Crystals with the rutile structure: volume per atom and lattice parameter c

Calculations with the unnamed code at the r2SCAN+D3(BJ) level furnish the volume per atom and lattice parameter c of the 9 crystals with the rutile structure collected in the following table.

```
crystal  volume per atom (Å³)  c (Å)
SiO2                      7.7   2.66
GeO2                      9.2   2.87
RuO2                     10.3   3.10
IrO2                     10.5   3.16
MgF2                     10.7   3.04
SnO2                     12.0   3.20
RuS2                     17.1   3.64
RuSe2                    20.0   3.83
CS2                      26.9   5.81
```

The extremes of volume per atom are found in CS2 (26.9 Å³) and SiO2 (7.7 Å³). A larger lattice parameter c tends to accompany a larger volume per atom in this table. Compare RuO2 with MgF2. With 3.10 Å against 3.04 Å, RuO2 has a larger lattice parameter c, yet its volume per atom of 10.3 Å³ is smaller than the 10.7 Å³ of MgF2. In the series SiO2 7.7 Å³, GeO2 9.2 Å³, SnO2 12.0 Å³, only one element changes, moving down a group of the periodic table, and the volume per atom rises at each step.